Listed below are the net spin moment per atom and density of states near the Fermi level of 6 crystals of two elements. The numbers come from calculations with r2SCAN+rVV10 as the method and VASP 6.6.1 as the code. All calculations start from structures that were relaxed earlier with PBE+D3(BJ). The mean atomic mass in the table is not a calculated result but follows directly from the formula.

```
crystal  structure  net moment per atom (μB)  DOS within 0.2 eV of the Fermi level (states/eV per atom)  mean atomic mass (u)
TiBr3          R-3                      0.25                                                        0.7                 71.89
VTe2     CdI2 type                      0.42                                                        0.6                102.05
CoS         P4/nmm                      0.25                                                        0.6                 45.50
TiN         I4/mmm                      0.15                                                        0.4                 30.94
VS2            R3m                      0.31                                                        0.2                 38.35
VSe2      P6_3/mmc                      0.33                                                        0.1                 69.63
```

Of all crystals in the table, VTe2 has the largest net spin moment per atom, at 0.42 μB, and TiN the smallest, at 0.15 μB. In most pairs of crystals, the one with the larger net spin moment per atom also has the higher mean atomic mass.

VS2 and TiBr3 go against this tendency: VS2 has the larger net spin moment per atom (0.31 μB against 0.25 μB), yet its mean atomic mass is lower, 38.35 u against 71.89 u. Averaged over the 3 crystals that contain vanadium, the net spin moment per atom is 0.35 μB, and over the remaining ones it is 0.22 μB.